Band gaps of crystals that contain silicon: calculated values

The band gaps of 16 crystals that contain silicon are given below. These values come from calculations with mBJ in VASP. The geometries used here come from an earlier relaxation with PBEsol. Note on the mass column: it comes from the formula alone, not from the calculations. These results do not show which crystals can actually be made. Some of the crystals are known only from calculations.

| crystal | band gap (eV) | mean atomic mass (u) |
|---|---|---|
| SiO2 (P3_221) | 8.4 | 20.03 |
| SiSn (Imm2) | 0.2 | 73.40 |
| SiGe4 (Imma) | 1.0 | 63.72 |
| HfSi2N4 (P2_1/m) | 3.2 | 41.53 |
| Mg4SiSnO8 (F-43m) | 5.1 | 26.57 |
| SiGeO4 (P6_3mc) | 7.0 | 27.45 |
| SiSn6O8 (P6_3mc) | 2.2 | 57.89 |
| Si7Pb (Cm) | 0.2 | 50.47 |
| Si4SnC5 (R3m) | 1.6 | 29.11 |
| Si2As2O (Cmc2_1) | 1.6 | 44.40 |
| Si2Ge3PbN8 (C2) | 2.3 | 42.38 |
| CaSi6N8 (Imm2) | 4.5 | 21.38 |
| SiGeN2O (P2_1) | 5.4 | 28.95 |
| Mg2TiSiO6 (R3) | 4.7 | 22.06 |
| SiGeSnN4 (Cm) | 2.3 | 39.35 |
| Si15Ge (Amm2) | 1.2 | 30.87 |

Some crystals here contain oxygen, namely 7 of them. Their band gap averages 4.9 eV. The rest average 1.8 eV. A tendency appears when we sort by the band gap. As the band gap becomes larger, the mean atomic mass mostly becomes lower.

HfSi2N4 and Si4SnC5 run against this tendency. Although HfSi2N4 has the larger band gap (3.2 eV, compared with 1.6 eV for Si4SnC5), its mean atomic mass of 41.53 u is higher than the 29.11 u of Si4SnC5. Next, compare SiGeO4 with CaSi6N8. This comparison also goes against the tendency. The band gap is 7.0 eV for SiGeO4 and 4.5 eV for CaSi6N8, so the band gap of SiGeO4 is larger. The mean atomic mass is 27.45 u for SiGeO4 and 21.38 u for CaSi6N8. Thus the mean atomic mass of SiGeO4 is higher than that of CaSi6N8.